### Fermi velocity, volume per atom and density across crystals of space group Cmmm that contain silver

We calculated Fermi velocity, volume per atom and density for 15 crystals of space group Cmmm that contain silver with PBEsol, using VASP. The table gives the results. Unlike the other columns, the mean atomic mass comes from the formula alone.

| crystal | mean atomic mass (u) | mean Fermi velocity (×10⁵ m/s) | volume per atom (Å³) | density (g/cm³) |
|---|---|---|---|---|
| AgAu3 | 174.69 | 11.6 | 16.858 | 17.2 |
| In3Ag | 113.08 | 11.5 | 22.705 | 8.3 |
| Ga3Ag | 79.26 | 11.3 | 17.138 | 7.7 |
| AgBi3 | 183.70 | 8.1 | 27.386 | 11.1 |
| AgMo3 | 98.93 | 5.9 | 15.647 | 10.5 |
| TaAg | 144.41 | 5.6 | 17.025 | 14.1 |
| AgW3 | 164.85 | 5.4 | 15.918 | 17.2 |
| MnAg3 | 94.64 | 5.2 | 16.164 | 9.7 |
| Ag3Ru | 106.17 | 4.6 | 15.871 | 11.1 |
| Nb3Ag | 96.65 | 4.5 | 17.191 | 9.3 |
| CoAg3 | 95.64 | 4.1 | 15.323 | 10.4 |
| FeAg | 81.86 | 3.8 | 14.282 | 9.5 |
| AgRu3 | 102.77 | 3.5 | 14.014 | 12.2 |
| AgRh | 105.39 | 3.5 | 15.119 | 11.6 |
| AgIr3 | 171.13 | 3.2 | 14.573 | 19.5 |

A higher Fermi velocity generally goes with a larger volume per atom in this set. Against this tendency, AgMo3 has a higher Fermi velocity than Nb3Ag (5.9 ×10⁵ m/s against 4.5 ×10⁵ m/s) and still a smaller volume per atom (15.647 Å³ against 17.191 Å³). The highest Fermi velocity is found for AgAu3 and the lowest Fermi velocity for AgIr3, at 11.6 ×10⁵ m/s and 3.2 ×10⁵ m/s.